For 6 crystals that contain oxygen, the elastic constant C12, elastic constant C11, shear modulus and elastic constant C33 were calculated with r2SCAN+D4. The calculations were done in the unnamed plane-wave code. The table shows the results.

| crystal | structure | C12 (GPa) | C11 (GPa) | shear modulus (GPa) | C33 (GPa) |
|---|---|---|---|---|---|
| LuGaO3 | R-3 | 173 | 324.62 | 71.91 | 284 |
| CsS2O6 | R-3m | 61 | 292.69 | 94.03 | 280 |
| CsSe2O6 | Fd-3m | 72 | 261.31 | 96.14 | 259 |
| GaInCu2O4 | P-6m2 | 94 | 205.14 | 46.97 | 438 |
| InCuO2 | P6_3/mmc | 83 | 193.42 | 39.38 | 358 |
| ZnCdO2 | P3m1 | 98 | 149.45 | 23.68 | 208 |

Among these crystals, the elastic constant C33 is highest for GaInCu2O4, with 438 GPa. It is lowest for ZnCdO2, with 208 GPa. I could not find a clear trend between the elastic constant C11 and the elastic constant C33 in this table.